Here are 6 films that contain oxygen. The columns show maximum atomic spin moment and electron affinity. These are calculated values. The method is PBEsol, and the program is VASP.

| crystal | crystal structure | film | max. spin moment of an atom (μB) | electron affinity (eV) |
|---|---|---|---|---|
| Gd2O3(0001) | P-3m1 | 5.8 Å | 6.776 | 2.92 |
| LiMnPO4(100) | I-4 | 7.2 Å | 4.419 | 4.05 |
| TaVO4(100) | I-4m2 | 3.9 Å | 1.684 | 4.59 |
| TaCrO4(100) | Pmn2_1 | 4.5 Å | 2.950 | 5.23 |
| LiCoPO4(100) | I-4 | 9.5 Å | 2.543 | 5.28 |
| TiCrO4(100) | Pmn2_1 | 8.7 Å | 2.428 | 5.34 |

Gd2O3(0001) has the largest maximum atomic spin moment in the table, at 6.776 μB. TaVO4(100) has the smallest, at 1.684 μB. A larger electron affinity mostly goes with a smaller maximum atomic spin moment. The link is not strict. LiCoPO4(100) and TaVO4(100) break this trend. LiCoPO4(100) has the larger electron affinity of the two, 5.28 eV against 4.59 eV. Yet its maximum atomic spin moment is larger: 2.543 μB against 1.684 μB.